### Density of states near the Fermi level and work function for a set of films with (110) faces: calculated values

The following table contains 9 films with (110) faces. For each, the density of states near the Fermi level and work function were computed with PBEsol in Quantum ESPRESSO. Prior to these calculations, all structures were relaxed with PBE.

\begin{tabular}{lrrrr}
\hline
crystal & crystal structure & film & DOS within 0.2 eV of the Fermi level (states/eV per atom) & work function (eV) \\
\hline
Nb(110) & – & 12 Å, Nb at the surface & 1.4 & 4.641 \\
NiPtRu2(110) & P4mm & 5.7 Å & 1.3 & 5.139 \\
MnNi2(110) & – & 8 Å, Ni at the surface & 1.1 & 4.538 \\
Hf2CuPt(110) & – & 9 Å, Cu at the surface & 0.9 & 4.108 \\
TiCo(110) & CsCl type & 10.5 Å & 0.9 & 4.182 \\
FeNi(110) & – & 9 Å, Fe at the surface & 0.9 & 4.673 \\
WSiGe(110) & – & 12 Å, Ge at the surface & 0.6 & 4.449 \\
HfTiN2(110) & P4/mmm & 11.1 Å & 0.4 & 2.570 \\
HfTiCN(110) & P4/mmm & 9.0 Å & 0.3 & 3.328 \\
\hline
\end{tabular}

No crystal in the table exceeds the density of states near the Fermi level of Nb(110), which is 1.4 states/eV per atom, and none falls below that of HfTiCN(110), which is 0.3 states/eV per atom. There is a general tendency for the density of states near the Fermi level to be higher in crystals with a larger work function. The tendency does not hold for FeNi(110) and MnNi2(110): with 4.673 eV the work function of FeNi(110) is larger than the 4.538 eV of MnNi2(110), while the density of states near the Fermi level of FeNi(110), 0.9 states/eV per atom, is lower than that of MnNi2(110), 1.1 states/eV per atom. Among the crystals in the table, 3 contain titanium. Their mean density of states near the Fermi level is 0.5 states/eV per atom, while that of the rest is 1.0 states/eV per atom. With a work function of 4.641 eV, Nb(110) is close to FeNi(110) (4.673 eV). Their densities of states near the Fermi level, however, are clearly different: 1.4 states/eV per atom for Nb(110) and 0.9 states/eV per atom for FeNi(110).